We calculate the band gaps of 12 crystals that contain selenium with PW91 in FLEUR MaX-R8.1, and the following table reports the results. Before these calculations, we relax the crystal structures with PBE. The formula of each crystal fixes its mean atomic mass, so this column is not a computed result.

```
crystal     structure  band gap (eV)  mean atomic mass (u)
Li3SeS2        P4/mmm           0.00                 27.32
Mg6ZnCdSe8       C2/m           0.55                 59.71
Zn2SeS         P6_3mc           1.34                 60.45
Zn2SeS            R3m           1.31                 60.45
ScSe        rock salt           0.00                 61.96
CoSe        NiAs type           0.00                 68.95
ZnCd3Se2S2         Pm           0.59                 78.08
SnPbSeO2       P4/mmm           0.00                 87.38
Sn5Se3S2         R-3m           0.00                 89.46
SnSe2           Fd-3m           0.35                 92.22
MnPbSe2      I4_1/amd           0.27                105.02
Pb3SeS2         P-3m1           0.46                127.45
```

The data reveal no systematic link between the band gap and the mean atomic mass. The 4 crystals that contain zinc have a mean band gap of 0.95 eV, the others one of 0.14 eV.